Computed densities of states near the Fermi level for crystals of space group P6_3/mmc

Here are 7 crystals of space group P6_3/mmc. Their densities of states near the Fermi level were calculated with rSCAN in GPAW. The crystal structures used here were relaxed with PBE first. The mean atomic mass needs no calculation, just the formula.

```
crystal	DOS within 0.2 eV of the Fermi level (states/eV per atom)	mean atomic mass (u)
Cu	0.297	63.5
NbC	0.436	52.5
TiC	0.106	29.9
MoC	0.318	54.0
Pt2Si3	0.269	94.9
Mg3Au	0.291	67.5
NbCo3	0.848	67.4
```

NbCo3 has the highest density of states near the Fermi level (0.848 states/eV per atom), TiC the lowest (0.106 states/eV per atom). I see no consistent link between the density of states near the Fermi level and the mean atomic mass in these data.